In the table, calculated values of the volume per atom and band gap are given for 10 crystals of space group C2. The calculations were performed with VASP at the PBE level.

| crystal | volume per atom (Å³) | band gap (eV) |
|---|---|---|
| SiSn2PbO8 | 14.146 | 0.41 |
| In3Au7 | 19.388 | 0.00 |
| Al3InAg4Te8 | 32.308 | 0.73 |
| Sc3GaIn2N6 | 11.792 | 1.82 |
| Al2In6Sb5As3 | 32.151 | 0.00 |
| YScAl2In2N6 | 11.660 | 1.53 |
| SrCaZr2Nb4O16 | 12.341 | 3.17 |
| HfTiSi3Ge | 15.711 | 0.00 |
| YScIn2N4 | 13.136 | 0.80 |
| V3Al3BiSb2 | 17.661 | 0.00 |

A tendency is observed for the band gap to be smaller where the volume per atom is larger. Al3InAg4Te8 goes against this: its volume per atom is larger than that of HfTiSi3Ge (32.308 Å³ against 15.711 Å³), yet its band gap is larger (0.73 eV against 0.00 eV). The 4 crystals that contain aluminium have a mean volume per atom of 23.445 Å³, while the mean for the others is 14.419 Å³. It is known that PBE usually underestimates band gaps relative to measurement. Volumes calculated with PBE are usually slightly larger than measured ones, so the densities come out slightly too low. Whether all of these crystals can be made is not shown by calculations of this kind, and some of them exist only on paper.